The table below lists 10 single layers with their electron affinity and minimum direct gap. All of these values come from SCAN calculations run in VASP. We took the structures as relaxed with PBE+D3(BJ) and did not relax them again.

| crystal | electron affinity (eV) | minimum direct gap (eV) |
|---|---|---|
| Sb4Te3Se3 | 4.522 | 0.99 |
| Sb2Se3 | 4.372 | 1.00 |
| As2Se3 | 4.421 | 1.09 |
| BiSbTe2Se | 4.341 | 1.17 |
| Bi2Te2Se | 4.449 | 1.36 |
| MoSe2 | 3.849 | 1.65 |
| WMoS4 | 4.130 | 1.89 |
| InSe | 4.320 | 1.99 |
| BiI3 | 3.967 | 2.86 |
| CdCl2 | 3.845 | 4.55 |

The electron affinity is largest for Sb4Te3Se3 (4.522 eV) and smallest for CdCl2 (3.845 eV). Roughly speaking, the crystals with the larger electron affinity are the ones with the smaller minimum direct gap, though there are exceptions. One pair that breaks the pattern is Bi2Te2Se and Sb2Se3. The electron affinity of Bi2Te2Se is 4.449 eV and that of Sb2Se3 is 4.372 eV, yet the minimum direct gap of Bi2Te2Se, 1.36 eV, is larger than the 1.00 eV of Sb2Se3. Comparing InSe with MoSe2 likewise goes against the trend. With 4.320 eV, InSe has a larger electron affinity than MoSe2 at 3.849 eV, but InSe ends up with a minimum direct gap of 1.99 eV, which is larger than the 1.65 eV we get for MoSe2. For the 7 crystals that contain selenium, the electron affinity averages 4.325 eV, compared with 3.981 eV for the remaining ones.